The table below lists the minimum optical phonon frequency and mean nearest-neighbour distance of 14 crystals of two elements, all calculated with LDA in SIESTA 5.4.2.

```
crystal	structure	min. optical phonon at Γ (cm⁻¹)	mean nearest-neighbour distance (Å)
CaSe2	I4/mmm	-33	2.667
SiGe3	Cmcm	58	2.396
NbGa2	P6/mmm	83	2.611
MgZr3	Pm-3n	91	2.855
SrSi2	R-3m	96	2.639
Mg3As2	P-3m1	112	2.654
AgAu	P4/mmm	117	2.835
ZrIr3	Cu3Au type	148	2.765
CoSi	P2_13	208	2.286
TiC	WC type	254	2.181
HfS	WC type	322	2.562
HfB2	P6/mmm	462	2.022
MoO2	R3m	491	2.015
WO2	R3m	506	2.024
```

- The highest minimum optical phonon frequency belongs to WO2, at 506 cm⁻¹. At the other end sits CaSe2, whose minimum optical phonon frequency of −33 cm⁻¹ is the lowest in the table.
- One trend stands out: when the mean nearest-neighbour distance is larger, the minimum optical phonon frequency is in most cases lower.
- Looking closely, ZrIr3 and SiGe3 do not fit the pattern. The mean nearest-neighbour distance is 2.765 Å for ZrIr3 and 2.396 Å for SiGe3, while the minimum optical phonon frequency is 148 cm⁻¹ for ZrIr3 and 58 cm⁻¹ for SiGe3, so the minimum optical phonon frequency of ZrIr3 is higher.

In this table, a negative phonon frequency stands for an imaginary frequency. An imaginary frequency tells us that the structure is not stable in this form.